**Calculated Fermi velocity and density of states near the Fermi level for crystals that contain titanium**

This table holds calculated Fermi velocity and density of states near the Fermi level for 11 crystals that contain titanium. The method is LDA, and the program is FLEUR. All structures were first relaxed with PBEsol. The calculations here then started from them. The mean atomic mass is read off the formula. It is not an output of the calculations.

```
crystal,structure,mean atomic mass (u),mean Fermi velocity (×10⁵ m/s),DOS within 0.2 eV of the Fermi level (states/eV per atom)
TiTa2,P-3m1,136.59,3.06,1.612
TiPt,Pmma,121.47,3.40,1.008
TiTa,Cmmm,114.41,3.71,1.716
TiWN2,P-3m1,64.93,4.03,0.218
HfTiCN,R3m,63.09,6.60,0.300
TiNbSi2,Cmmm,49.24,4.19,0.548
TiNbN2,P-6m2,42.20,3.75,0.455
TiAl2Cu,R3m,41.34,3.18,0.579
TiSi,I-4m2,37.98,3.94,0.404
TiAl,P4/mmm,37.42,3.70,0.909
NaTiO2,R-3m,25.71,3.19,0.491
```

Crystals with a higher density of states near the Fermi level mostly have a lower Fermi velocity. Compare TiTa and TiAl2Cu. The density of states near the Fermi level of TiTa is higher, 1.716 states/eV per atom against 0.579 states/eV per atom, but its Fermi velocity is higher: 3.71 ×10⁵ m/s against 3.18 ×10⁵ m/s. TiNbSi2 and TiNbN2 also break the tendency. TiNbSi2 has the higher density of states near the Fermi level of the two, 0.548 states/eV per atom against 0.455 states/eV per atom, while its Fermi velocity of 4.19 ×10⁵ m/s is higher than the 3.75 ×10⁵ m/s of TiNbN2.